# Calculated formation energy and net spin moment per atom of crystals of space group P4/mmm

The table below lists the formation energy and net spin moment per atom of 12 crystals of space group P4/mmm, as calculated with PBE in SIESTA 5.4.2. The column giving the mean atomic mass follows from the formula and therefore carries no computational uncertainty.

```
crystal       formation energy (eV/atom)  net moment per atom (μB)  mean atomic mass (u)
Fe6CoPt                            -0.09                      2.32                 73.64
Fe2CoNi                            -0.02                      2.03                 57.33
Fe2PdPt                            -0.18                      1.67                103.30
GaFe2Co                            -0.11                      1.54                 60.09
LiFePt2                            -0.39                      0.99                113.24
Mn6Ga2CN                           -0.25                      0.75                 49.51
Y2MnFeO6                           -2.38                      0.63                 38.46
KVO2                               -1.06                      0.50                 30.51
HfVN2                              -1.54                      0.42                 64.36
RbYCr2O6                           -2.30                      0.40                 37.44
Ca4Mn2Al2O11                       -2.64                      0.32                 26.32
FePd3                              -0.12                      0.00                 93.78
```

With -0.02 eV/atom, Fe2CoNi shows the highest formation energy of the set, while Ca4Mn2Al2O11, with -2.64 eV/atom, shows the lowest. The formation energy and the net spin moment per atom tend to increase together: where the formation energy is higher, the net spin moment per atom is mostly larger too. One departure from this pattern concerns FePd3 and Y2MnFeO6. The formation energy of FePd3 is higher (-0.12 eV/atom against -2.38 eV/atom), while its net spin moment per atom is smaller (0.00 μB against 0.63 μB). For the subset of 4 crystals that contain oxygen, the average formation energy amounts to -2.09 eV/atom, whereas the other crystals give an average of -0.34 eV/atom.